**Single layers that contain bismuth: calculated minimum direct gap and in-plane Young's modulus**

This table records the calculated minimum direct gap and in-plane Young's modulus for 6 single layers that contain bismuth. All calculations were done with r2SCAN in GPAW.

| crystal | minimum direct gap (eV) | in-plane Young's modulus (N/m) |
|---|---|---|
| SnBi2Te4 | 1.08 | 76.88 |
| Ge2Bi2S5 | 0.98 | 139.97 |
| BiTeCl | 2.25 | 30.58 |
| Bi2Se3 | 1.53 | 67.01 |
| PbBi2Te4 | 1.50 | 75.42 |
| Bi | 0.90 | 27.05 |

Within this set, knowing the in-plane Young's modulus of a crystal said little about its minimum direct gap.